Computed volume per atom and band gap of crystals that contain scandium

I computed volume per atom and band gap for 20 crystals that contain scandium with rSCAN, using VASP. The results are in the table.

\begin{tabular}{lrrr}
\hline
crystal & structure & volume per atom (Å³) & band gap (eV) \\
\hline
LaSc6InN8 & C2/m & 12.5 & 0.00 \\
ScNbN2Cl2 & P-6m2 & 17.4 & 0.00 \\
MgScAg2 & Heusler & 18.9 & 0.00 \\
MgScCu2 & Heusler & 15.9 & 0.00 \\
ScTa & P-3m1 & 20.6 & 0.00 \\
MgSc2C2 & P-3m1 & 13.3 & 0.00 \\
Sc2TeO2 & I4/mmm & 16.2 & 0.32 \\
YScN2 & P4/mmm & 13.1 & 0.42 \\
MgScGaC2 & P-4m2 & 14.5 & 0.57 \\
Ba2ScNbO6 & P4/mmm & 14.2 & 0.78 \\
ScN & P6\_3/mmc & 13.4 & 0.80 \\
Sr2ScNbO6 & P4/mmm & 13.5 & 1.03 \\
ScGa2InN4 & P2/m & 10.7 & 1.29 \\
YScInN3 & P3m1 & 12.9 & 1.55 \\
ScNbPb2O6 & P4/mmm & 13.5 & 1.73 \\
Sc2AlInN4 & I-4m2 & 11.0 & 1.83 \\
ScAl2InN4 & P2/m & 10.1 & 2.25 \\
ScAlN2 & P3m1 & 12.3 & 3.55 \\
ScNbO4 & P2/c & 11.8 & 3.78 \\
La2ScAlO6 & R-3 & 12.0 & 4.90 \\
\hline
\end{tabular}

- Crystals with a larger volume per atom mostly have a smaller band gap.
- Compare Ba2ScNbO6 and LaSc6InN8. The volume per atom of Ba2ScNbO6 is larger (14.2 Å³ against 12.5 Å³), but its band gap, 0.78 eV, is larger than that of LaSc6InN8, 0.00 eV.
- Compare LaSc6InN8 and ScAlN2: volume per atom 12.5 Å³ and 12.3 Å³, nearly equal. Band gap 0.00 eV and 3.55 eV, clearly apart.
- I split the table: 4 crystals contain aluminium, with a mean band gap of 3.13 eV. The rest have a mean of 0.77 eV.